## Calculated distance to the site's neighbours, maximum gap near the Fermi level and substitution energy, tellurium-doped crystals that contain phosphorus

The table lists distance to the site's neighbours, maximum gap near the Fermi level and substitution energy for 9 tellurium-doped crystals that contain phosphorus. We compute all values with PBE in VASP.

```
crystal      crystal structure                                                               defect  mean distance to neighbours (Å)  max. gap near the Fermi level (eV)  substitution energy (eV)
AlIn5P6                  P-4m2                                           Te-doped, cell of 24 atoms                            2.892                               0.513                      0.93
Al3InSb2AsP               Pmm2                                           Te-doped, cell of 32 atoms                            2.813                               0.412                      0.74
Al6Sb2As3P                  Cm                                           Te-doped, cell of 36 atoms                            2.758                               0.853                      1.05
Ga2InAsP2                I-4m2                                           Te-doped, cell of 30 atoms                            2.726                               0.406                      0.90
Al4SbAsP2                  R3m                                           Te-doped, cell of 32 atoms                            2.707                               0.658                      0.06
AlP                       Imm2  Te-doped, +0.8% biaxial strain in the (110) plane, cell of 32 atoms                            2.707                               1.266                      1.47
Al2AsP                      Pm                                           Te-doped, cell of 24 atoms                            2.695                               1.153                      1.24
Al4AsP3                    R3m                                           Te-doped, cell of 32 atoms                            2.685                               1.210                      1.49
BP                    wurtzite                                           Te-doped, cell of 36 atoms                            2.204                               1.075                      3.78
```

The table shows the maximum gap near the Fermi level mostly following the substitution energy: higher substitution energy, larger maximum gap near the Fermi level. Compare Te-doped Ga2InAsP2 with Te-doped Al4SbAsP2: the substitution energy of Te-doped Ga2InAsP2 is higher (0.90 eV against 0.06 eV), and still its maximum gap near the Fermi level is smaller, at 0.406 eV against 0.658 eV. The maximum gap near the Fermi level is largest for Te-doped AlP (1.266 eV) and smallest for Te-doped Ga2InAsP2 (0.406 eV). Mean maximum gap near the Fermi level: 0.444 eV for the 3 crystals that contain indium, 1.036 eV for all others.

Each defect is neutral, and its energy counts atoms exchanged with the pure elements.